## Density of states near the Fermi level and work function in films that contain silicon

Calculations with r2SCAN in VASP provide the density of states near the Fermi level and work function of the 14 films that contain silicon compiled below. Structural relaxation preceded the calculations and was carried out with PBE.

| crystal | crystal structure | film | DOS within 0.2 eV of the Fermi level (states/eV per atom) | work function (eV) |
|---|---|---|---|---|
| HfTiSiC(010) | Pmc2_1 | 9.6 Å | 0.451 | 4.0 |
| AlNi3Si2(001) | – | 8 Å, Al at the surface | 0.351 | 4.0 |
| TiIrSi2(100) | Pmn2_1 | 5.9 Å | 0.574 | 4.7 |
| TiCoSi(001) | Pnma | 3.4 Å | 1.044 | 3.9 |
| CoNiSi2(010) | Pmc2_1 | 5.8 Å | 0.725 | 4.3 |
| CoNiSi4(110) | I4_1/amd | 7.6 Å | 0.358 | 5.1 |
| NiRuSi4(101) | P4/mmm | 12.8 Å | 0.317 | 5.1 |
| WSiGe(100) | Cmmm | 9.3 Å | 0.509 | 4.4 |
| Co3NiSi4(100) | P2_1 | 8.9 Å | 0.714 | 4.9 |
| Ni2Si(100) | Pnma | 5.0 Å | 0.699 | 4.9 |
| CaCu2Si2(100) | I4/mmm | 6.1 Å | 0.316 | 4.1 |
| CoPdSi2(100) | P2_1 | 9.3 Å | 0.428 | 4.6 |
| CoPtSiGe(100) | P2_1 | 9.6 Å | 0.524 | 4.7 |
| MoSi(001) | P2_13 | 4.9 Å | 0.548 | 4.7 |

Among the entries, the highest density of states near the Fermi level belongs to TiCoSi(001), at 1.044 states/eV per atom, and the lowest to CaCu2Si2(100), at 0.316 states/eV per atom. Sorting the crystals by density of states near the Fermi level does not produce any clear ordering in work function.